The elastic constant C13 and Poisson's ratio of crystals that contain iron from calculation

Calculations with PET-OMat-S in UPET gave the elastic constant C13 and Poisson's ratio for 11 crystals that contain iron, which are tabulated below.

```json
[
  {"crystal": "TlFe3S3 (P6_3/m)", "C13 (GPa)": -7, "Poisson's ratio": 0.185},
  {"crystal": "CrFe3 (R-3m)", "C13 (GPa)": 4, "Poisson's ratio": 0.227},
  {"crystal": "Mn3GaFe3Bi (P-6m2)", "C13 (GPa)": 19, "Poisson's ratio": 0.236},
  {"crystal": "In3Fe (P4_2/mnm)", "C13 (GPa)": 60, "Poisson's ratio": 0.278},
  {"crystal": "AlFeAsN (P3m1)", "C13 (GPa)": 63, "Poisson's ratio": 0.377},
  {"crystal": "FeNi2 (P-6m2)", "C13 (GPa)": 82, "Poisson's ratio": 0.295},
  {"crystal": "FeCoNi (P3m1)", "C13 (GPa)": 85, "Poisson's ratio": 0.347},
  {"crystal": "CaCdFe4O8 (R3m)", "C13 (GPa)": 94, "Poisson's ratio": 0.341},
  {"crystal": "GaFe2Co (P4/mmm)", "C13 (GPa)": 112, "Poisson's ratio": 0.313},
  {"crystal": "FeCo2Pd2 (R3m)", "C13 (GPa)": 120, "Poisson's ratio": 0.426},
  {"crystal": "FeCo8 (I4/mmm)", "C13 (GPa)": 142, "Poisson's ratio": 0.286}
]
```

A higher Poisson's ratio was, as a rule, accompanied by a higher elastic constant C13. One deviation concerned AlFeAsN and FeCo8. Although AlFeAsN had the higher Poisson's ratio, with 0.377 against 0.286, its elastic constant C13 (63 GPa) was lower than that of FeCo8 (142 GPa). The 4 crystals that contain cobalt had a mean Poisson's ratio of 0.343, compared with 0.277 for the others.

The calculations did not show that all of the crystals can be prepared. Some of them exist only on paper.